**Calculated mean nearest-neighbour distance and minimum direct gap of crystals that contain oxygen**

For a first look at crystals that contain oxygen, the table shows the mean nearest-neighbour distance and minimum direct gap of 12 of them, as calculated with r2SCAN+D3(BJ)-ATM in the unnamed plane-wave code.

```json
[
  {"crystal": "SrTiO3", "structure": "I4/mcm", "mean nearest-neighbour distance (Å)": 2.0939, "minimum direct gap (eV)": 2.330},
  {"crystal": "ZnAlInO4", "structure": "R3m", "mean nearest-neighbour distance (Å)": 1.9406, "minimum direct gap (eV)": 2.440},
  {"crystal": "Mg3Cd2O5", "structure": "Immm", "mean nearest-neighbour distance (Å)": 2.1313, "minimum direct gap (eV)": 2.565},
  {"crystal": "MgZnO2", "structure": "R-3m", "mean nearest-neighbour distance (Å)": 2.1049, "minimum direct gap (eV)": 3.026},
  {"crystal": "Sc2O3", "structure": "Fdd2", "mean nearest-neighbour distance (Å)": 2.0585, "minimum direct gap (eV)": 3.436},
  {"crystal": "ZrSi3O8", "structure": "Cmmm", "mean nearest-neighbour distance (Å)": 1.8072, "minimum direct gap (eV)": 3.546},
  {"crystal": "YAlGaInO6", "structure": "R3", "mean nearest-neighbour distance (Å)": 1.9616, "minimum direct gap (eV)": 3.606},
  {"crystal": "MgGeO3", "structure": "Cmcm", "mean nearest-neighbour distance (Å)": 1.9254, "minimum direct gap (eV)": 3.762},
  {"crystal": "SrO", "structure": "rock salt", "mean nearest-neighbour distance (Å)": 2.5722, "minimum direct gap (eV)": 3.870},
  {"crystal": "Sc3InO6", "structure": "R-3", "mean nearest-neighbour distance (Å)": 2.0662, "minimum direct gap (eV)": 4.702},
  {"crystal": "ZrHfO4", "structure": "P2/c", "mean nearest-neighbour distance (Å)": 2.0591, "minimum direct gap (eV)": 4.795},
  {"crystal": "TaAlO4", "structure": "C2/m", "mean nearest-neighbour distance (Å)": 1.8600, "minimum direct gap (eV)": 4.992}
]
```

The mean nearest-neighbour distance does not follow the minimum direct gap in any clear way for these crystals. Of all the crystals in the table, SrO has the largest mean nearest-neighbour distance, 2.5722 Å, and ZrSi3O8 has the smallest, 1.8072 Å.